Computed mean nearest-neighbour distance and formation energy for crystals of two elements

For 17 crystals of two elements, I ran MACE-MPA-0 calculations in MACE 0.3.16 and collected the mean nearest-neighbour distance and formation energy in the table below.

| crystal | structure | mean nearest-neighbour distance (Å) | formation energy (eV/atom) |
|---|---|---|---|
| BaAu5 | P6/mmm | 2.935 | -0.3353 |
| IrSi | Pnma | 2.423 | -0.7061 |
| Li9Ge4 | P6_3/mmc | 2.612 | -0.3531 |
| ThBi | Imma | 3.344 | -0.3487 |
| MnSb | NiAs type | 2.731 | -0.0620 |
| In3Ag2 | P-3m1 | 2.886 | -0.0017 |
| LaAl2 | cubic Laves | 3.042 | -0.5029 |
| PtRu5 | P-6m2 | 2.648 | 0.0251 |
| Ru2Ge3 | P-4c2 | 2.430 | -0.3379 |
| TiPt | CsCl type | 2.757 | -0.7921 |
| YB2 | P6/mmm | 2.159 | -0.5763 |
| NiMo3 | P2/m | 2.632 | 0.1166 |
| Ti5Si3 | P6_3/mcm | 2.566 | -0.7836 |
| MoC | rock salt | 2.178 | 0.1670 |
| PdRh5 | P-3m1 | 2.702 | 0.0246 |
| Na2Au | I4/mcm | 3.007 | -0.2856 |
| TaRu | R-3m | 2.708 | -0.0509 |

ThBi has the largest mean nearest-neighbour distance in the table at 3.344 Å, and YB2 the smallest mean nearest-neighbour distance at 2.159 Å. In this table the mean nearest-neighbour distance and the formation energy show no clear relation. Compare Li9Ge4 and Ti5Si3: almost equal in mean nearest-neighbour distance (2.612 Å vs. 2.566 Å), yet the formation energy differs clearly (-0.3531 eV/atom vs. -0.7836 eV/atom).